Table of lattice parameter a and effective hole mass for crystals of space group P6_3mc that contain carbon

Listed below are 6 crystals of space group P6_3mc that contain carbon with their lattice parameter a and effective hole mass. The values were calculated in the unnamed code at the PBE level.

| crystal | a (Å) | hole mass (mₑ) |
|---|---|---|
| GeSnC2 | 3.4282 | 0.303 |
| ZrSiC2 | 3.3775 | 0.230 |
| HfSiC2 | 3.3675 | 0.399 |
| SnC | 3.5951 | 0.186 |
| SiC | 3.0950 | 0.620 |
| SiSnC2 | 3.3417 | 0.470 |

Crystals with a larger lattice parameter a mostly had a smaller effective hole mass. GeSnC2 and ZrSiC2 went against this. With a lattice parameter a of 3.4282 Å, GeSnC2 exceeded ZrSiC2, at 3.3775 Å, yet the effective hole mass of GeSnC2 was 0.303 mₑ and thus larger than the 0.230 mₑ of ZrSiC2. No crystal in the table had an effective hole mass above that of SiC, which was 0.620 mₑ, or below that of SnC, which was 0.186 mₑ.